# Change in volume per atom and distance to the site's neighbours of silicon-doped crystals

Calculations with MACE-MPA-0, run in MACE, supplied the change in volume per atom and distance to the site's neighbours of the 8 silicon-doped crystals collected in the table below.

```
crystal     crystal structure                                                               defect  change in volume (%)  mean distance to neighbours (Å)
Al4PN3                     Pm  Si-doped, +1.5% biaxial strain in the (001) plane, cell of 32 atoms                  3.23                             2.37
Al6GaAs2P5                R3m                                           Si-doped, cell of 42 atoms                  0.18                             2.42
GaInSbN                   R3m                                           Si-doped, cell of 28 atoms                 -0.40                             1.74
AlGaInP3                   C2                                           Si-doped, cell of 36 atoms                 -0.58                             2.32
Li2GePbS4               I-42m                                           Si-doped, cell of 32 atoms                 -0.72                             2.14
YSb                 rock salt                                           Si-doped, cell of 32 atoms                 -1.01                             2.98
Al3Ga2As5                 R3m                                           Si-doped, cell of 30 atoms                 -1.17                             2.41
ScAl2GaO6                  R3                                           Si-doped, cell of 40 atoms                 -1.53                             1.87
```

At one end of the range stands Si-doped YSb, whose distance to the site's neighbours of 2.98 Å is the largest here. At the other end is Si-doped GaInSbN, with 1.74 Å. In this set of crystals, the distance to the site's neighbours does not appear to depend in any clear way on the change in volume per atom. The 5 crystals in the table that contain gallium have a mean distance to the site's neighbours of 2.15 Å, compared with 2.50 Å for the rest.